Calculations with SevenNet-0 in SevenNet gave the minimum optical phonon frequency, mean nearest-neighbour distance and formation energy listed here for 9 crystals of space group Fm-3m.

| crystal | min. optical phonon at Γ (cm⁻¹) | mean nearest-neighbour distance (Å) | formation energy (eV/atom) |
|---|---|---|---|
| Ca6TiO8 | 117.5 | 2.22 | -3.04 |
| BaSrTa2O6 | 75.0 | 2.22 | -2.90 |
| K2TeBrF6 | -101.9 | 2.42 | -2.03 |
| TiTaSn2O6 | -134.2 | 2.17 | -2.16 |
| LaYTi2S6 | -163.2 | 2.49 | -1.45 |
| TiPb2BiO6 | -176.6 | 2.18 | -1.61 |
| ScPb2BiO6 | -190.8 | 2.25 | -1.61 |
| LaTaPb2O6 | -209.7 | 2.25 | -2.22 |
| Ca2SbPS6 | -217.7 | 2.55 | -0.60 |

- On the whole, the minimum optical phonon frequency fell as the formation energy rose, though not in every case.
- This did not hold for LaYTi2S6 and LaTaPb2O6. LaYTi2S6 had a higher formation energy (-1.45 eV/atom, against -2.22 eV/atom for LaTaPb2O6), and yet its minimum optical phonon frequency was higher: -163.2 cm⁻¹ against -209.7 cm⁻¹.
- Of all entries, the minimum optical phonon frequency was highest for Ca6TiO8 (117.5 cm⁻¹) and lowest for Ca2SbPS6 (-217.7 cm⁻¹).

Imaginary phonon frequencies were written as negative values in the table. Such a value indicated that the structure, in this form, was not stable. These calculations did not show whether all of these crystals can be made, and some exist only on paper.